**Heat capacity at 300 K, Grüneisen parameter, longitudinal speed of sound and Young's modulus of crystals of space group I4/mcm**

We calculate the heat capacity at 300 K, Grüneisen parameter, longitudinal speed of sound and Young's modulus of 10 crystals of space group I4/mcm with PBEsol, using VASP 6.6.1, and collect the results in the table below.

```
crystal	isobaric heat capacity at 300 K (J/(K·mol of atoms))	Grüneisen parameter at 300 K	longitudinal speed of sound (km/s)	Young's modulus (GPa)
Zr2Fe	24.69	1.2	4.9	88.55
KAgF4	22.50	1.2	3.3	27.59
KAuF4	22.38	1.2	2.7	26.47
RbInTe2	25.24	1.3	2.5	26.69
KInTe2	25.20	1.3	2.6	29.25
KBrF4	23.30	1.3	3.3	23.31
Hf2Ge	24.34	1.5	4.7	244.79
Cr2B	19.76	1.6	9.1	495.25
BaZrO3	21.17	1.8	6.4	201.42
GaPt3	24.96	2.5	4.3	199.77
```

As a rule, where the Young's modulus is higher, the longitudinal speed of sound is higher too. The tendency does not hold for KInTe2 and KBrF4. With 29.25 GPa against 23.31 GPa, KInTe2 has the higher Young's modulus, yet its longitudinal speed of sound (2.6 km/s) is lower than that of KBrF4 (3.3 km/s). At the top of the range for Young's modulus stands Cr2B with 495.25 GPa. At the bottom stands KBrF4 with 23.31 GPa.